Calculated with PET-OMat-S in UPET: bulk modulus, longitudinal speed of sound and elastic constant C13 of 11 crystals that contain bismuth.

| crystal | structure | bulk modulus (GPa) | longitudinal speed of sound (km/s) | C13 (GPa) |
|---|---|---|---|---|
| LaAl2BiO6 | P4/mmm | 190.4 | 6.8 | 128.2 |
| CoBi | NiAs type | 88.0 | 3.6 | 72.1 |
| Li2NbBiO6 | R3 | 103.5 | 5.7 | 68.6 |
| LaTiBi2O6 | R3 | 88.1 | 4.0 | 65.2 |
| In2Ni2Bi | P3m1 | 71.2 | 3.0 | 61.0 |
| VCrBi2 | P-3m1 | 71.6 | 3.5 | 58.5 |
| SmInRh2Bi | I4mm | 65.9 | 3.0 | 54.5 |
| NbMnBi2 | P-3m1 | 55.3 | 3.0 | 51.1 |
| CaPbBi2 | P4/mmm | 38.3 | 2.4 | 34.0 |
| Al3BiSbP | P3m1 | 51.4 | 4.5 | 27.1 |
| CsMo2BiO8 | P-3m1 | 20.8 | 3.0 | 11.2 |

Crystals with a higher bulk modulus mostly have a higher longitudinal speed of sound as well. The tendency does not always hold. For In2Ni2Bi, the bulk modulus is higher than for Al3BiSbP (71.2 GPa against 51.4 GPa), and still its longitudinal speed of sound is lower (3.0 km/s against 4.5 km/s).